### Computed formation energy and mean nearest-neighbour distance for a set of crystals that contain lead

The table below gives the formation energy and mean nearest-neighbour distance of 15 crystals that contain lead, as calculated with PBE in VASP 6.6.1.

| crystal | formation energy (eV/atom) | mean nearest-neighbour distance (Å) |
|---|---|---|
| HfSi2PbO8 (I-4m2) | -2.44 | 1.7373 |
| CaTa2PbO6 (I-42m) | -2.42 | 2.1586 |
| TiAg2PbO4 (I-4m2) | -1.19 | 2.1616 |
| Hf2SnPb3O9 (P4/mmm) | -2.16 | 2.2354 |
| ScTaPb2S6 (C2/m) | -0.94 | 2.5556 |
| Ti2SnPbS6 (P4/mmm) | -0.71 | 2.5727 |
| Hg6PbS7 (R3m) | -0.15 | 2.6115 |
| Si3Pb3Sb8 (Pm) | 0.22 | 2.7561 |
| HgPb2TeS2 (I4mm) | -0.21 | 2.8206 |
| Cd2Pb3SeS4 (R3m) | -0.51 | 2.8766 |
| CdPbTe2 (R3m) | -0.32 | 2.9424 |
| SnPbPBr (P2/m) | -0.36 | 2.9542 |
| CdPb2Te2Se (I4mm) | -0.40 | 3.0375 |
| Sn4PbTe4S (R3m) | -0.33 | 3.0803 |
| HgPb3Te4 (R-3m) | -0.29 | 3.2151 |

The mean nearest-neighbour distance generally increases with the formation energy. Where the formation energy is higher, the mean nearest-neighbour distance is for the most part larger too. An exception is found in Hg6PbS7 and CdPb2Te2Se. The formation energy of Hg6PbS7 is higher (-0.15 eV/atom against -0.40 eV/atom), but its mean nearest-neighbour distance, at 2.6115 Å, is smaller than that of CdPb2Te2Se, at 3.0375 Å. The same irregularity appears in the comparison of Si3Pb3Sb8 with Sn4PbTe4S. Here the formation energy of Si3Pb3Sb8 (0.22 eV/atom) is higher than that of Sn4PbTe4S (-0.33 eV/atom), and yet the mean nearest-neighbour distance of Si3Pb3Sb8 is smaller, 2.7561 Å against 3.0803 Å. Of the crystals listed, 4 contain oxygen. Their mean formation energy is -2.05 eV/atom, compared with -0.36 eV/atom for the others.